Below are Fermi velocity and density of states near the Fermi level for 10 crystals of two elements. These are calculated values, obtained with PW91 in VASP. All structures had first been relaxed using PBEsol. Mean atomic mass comes from the chemical formula, not from the calculations.

```json
[
  {"crystal": "LiSi", "structure": "Immm", "mean atomic mass (u)": 18, "mean Fermi velocity (×10⁵ m/s)": 6.57, "DOS within 0.2 eV of the Fermi level (states/eV per atom)": 0.2},
  {"crystal": "InBi", "structure": "P4/nmm", "mean atomic mass (u)": 162, "mean Fermi velocity (×10⁵ m/s)": 6.61, "DOS within 0.2 eV of the Fermi level (states/eV per atom)": 0.3},
  {"crystal": "Cu3Au", "structure": "Cu3Au type", "mean atomic mass (u)": 97, "mean Fermi velocity (×10⁵ m/s)": 8.44, "DOS within 0.2 eV of the Fermi level (states/eV per atom)": 0.3},
  {"crystal": "Ga2Cu", "structure": "antifluorite", "mean atomic mass (u)": 68, "mean Fermi velocity (×10⁵ m/s)": 12.42, "DOS within 0.2 eV of the Fermi level (states/eV per atom)": 0.3},
  {"crystal": "W2Mo", "structure": "CdI2 type", "mean atomic mass (u)": 155, "mean Fermi velocity (×10⁵ m/s)": 7.97, "DOS within 0.2 eV of the Fermi level (states/eV per atom)": 0.5},
  {"crystal": "ScSe", "structure": "rock salt", "mean atomic mass (u)": 62, "mean Fermi velocity (×10⁵ m/s)": 6.61, "DOS within 0.2 eV of the Fermi level (states/eV per atom)": 0.6},
  {"crystal": "Cu3Ir", "structure": "Cmmm", "mean atomic mass (u)": 96, "mean Fermi velocity (×10⁵ m/s)": 3.89, "DOS within 0.2 eV of the Fermi level (states/eV per atom)": 0.7},
  {"crystal": "MgTi", "structure": "CsCl type", "mean atomic mass (u)": 36, "mean Fermi velocity (×10⁵ m/s)": 2.04, "DOS within 0.2 eV of the Fermi level (states/eV per atom)": 0.8},
  {"crystal": "RhRu", "structure": "R-3m", "mean atomic mass (u)": 102, "mean Fermi velocity (×10⁵ m/s)": 6.25, "DOS within 0.2 eV of the Fermi level (states/eV per atom)": 1.0},
  {"crystal": "FeCo", "structure": "WC type", "mean atomic mass (u)": 57, "mean Fermi velocity (×10⁵ m/s)": 2.49, "DOS within 0.2 eV of the Fermi level (states/eV per atom)": 1.8}
]
```

In most cases, the crystal with the higher Fermi velocity has the lower density of states near the Fermi level. The tendency does not hold for W2Mo and LiSi. Here W2Mo has the higher Fermi velocity, 7.97 ×10⁵ m/s against 6.57 ×10⁵ m/s, but a higher density of states near the Fermi level, 0.5 states/eV per atom against 0.2 states/eV per atom. Ga2Cu and MgTi mark the two ends of the Fermi velocity range. The value is 12.42 ×10⁵ m/s for Ga2Cu and 2.04 ×10⁵ m/s for MgTi.